We calculated the Debye temperature, bulk modulus and formation energy of 7 crystals of space group P6_3mc with PET-OMat-S in UPET. The table reports the results.

\begin{tabular}{lrrr}
\hline
crystal & elastic Debye temperature (K) & bulk modulus (GPa) & formation energy (eV/atom) \\
\hline
K6ZnTe4 & 148 & 15 & -0.9737 \\
AlGaInSb3 & 225 & 43 & -0.1125 \\
ZnHgS2 & 230 & 58 & -0.4337 \\
Li2SeS & 298 & 34 & -0.9145 \\
HfNiGe & 367 & 141 & -0.7223 \\
TiGeC2 & 546 & 157 & 0.1991 \\
Si3GeC2 & 554 & 136 & 0.1842 \\
\hline
\end{tabular}

On the whole, the crystals with the higher Debye temperature are also those with the higher bulk modulus. The tendency does not hold for Li2SeS and AlGaInSb3. Although the Debye temperature is higher for Li2SeS, at 298 K compared with 225 K, its bulk modulus of 34 GPa is lower than the 43 GPa of AlGaInSb3. The bulk modulus is highest for TiGeC2 (157 GPa). It is lowest for K6ZnTe4 (15 GPa).